Band gap and lattice parameter c of crystals of space group P2_12_12_1

Below, the band gap and lattice parameter c of 6 crystals of space group P2_12_12_1 are shown. These values were obtained from PBE calculations in Quantum ESPRESSO 7.5.

| crystal | band gap (eV) | c (Å) |
|---|---|---|
| AlH3Se3 | 1.636 | 9.9592 |
| AlH3S3 | 2.709 | 9.3798 |
| TeO2 | 2.889 | 8.8206 |
| AlH3O3 | 5.677 | 7.3053 |
| SiO2 | 5.531 | 7.1891 |
| PdPBr | 0.148 | 6.7496 |

In this table, no clear relation is seen between lattice parameter c and band gap. If only the 3 crystals that contain oxygen are taken, the mean band gap is 4.699 eV. For the others, the mean is 1.498 eV.

The band gaps obtained with PBE are usually smaller than measured band gaps.